## The band gap and ionisation energy of films that contain scandium

In this example, the unnamed code and HSE06 were used to calculate the band gap and ionisation energy for 12 films that contain scandium, and the results are collected in the table below. One detail to keep in mind is that the crystal structures were relaxed with PBEsol before these calculations were made.

| crystal | crystal structure | film | band gap (eV) | ionisation energy (eV) |
|---|---|---|---|---|
| ScIn2Cu3O6(010) | C2/m | 4.9 Å | 1.7 | 4.98 |
| Ba3Sc2O6(101) | I4/mmm | 12.1 Å | 4.0 | 5.03 |
| ScGaO3(11-20) | R3c | 10.3 Å | 4.8 | 7.98 |
| Sc2TiSiO7(010) | Cm | 13.0 Å | 5.6 | 7.34 |
| Sc3GaIn2N6(010) | C2/m | 9.6 Å | 1.6 | 4.57 |
| Y2ScGaN4(11-20) | R3m | 4.9 Å | 1.7 | 3.75 |
| Li2ScInO4(100) | I-4m2 | 10.6 Å | 4.0 | 6.07 |
| ScGe2SbTe5(010) | Cm | 11.9 Å | 1.2 | 4.94 |
| Sc4AlN5(100) | I4/m | 13.9 Å | 1.5 | 4.20 |
| ScAl2InN4(11-20) | P3m1 | 6.6 Å | 2.6 | 5.43 |
| ScGaN2(10-10) | R-3m | 5.4 Å | 1.8 | 3.93 |
| YSc2N3(110) | I4/mmm | 9.3 Å | 1.0 | 3.67 |

Next, compare band gap and ionisation energy. In this table, a larger band gap usually goes along with a higher ionisation energy. Looking closely, Y2ScGaN4(11-20) and ScGe2SbTe5(010) do not fit the pattern. The band gap is 1.7 eV for Y2ScGaN4(11-20) and 1.2 eV for ScGe2SbTe5(010), while the ionisation energy is 3.75 eV for Y2ScGaN4(11-20) and 4.94 eV for ScGe2SbTe5(010), so the ionisation energy of Y2ScGaN4(11-20) is lower.

The 5 crystals that contain oxygen have a mean ionisation energy of 6.28 eV. For the others, the mean is 4.36 eV. A quick scan shows that the ionisation energy ranges from 3.67 eV for YSc2N3(110) up to 7.98 eV for ScGaO3(11-20).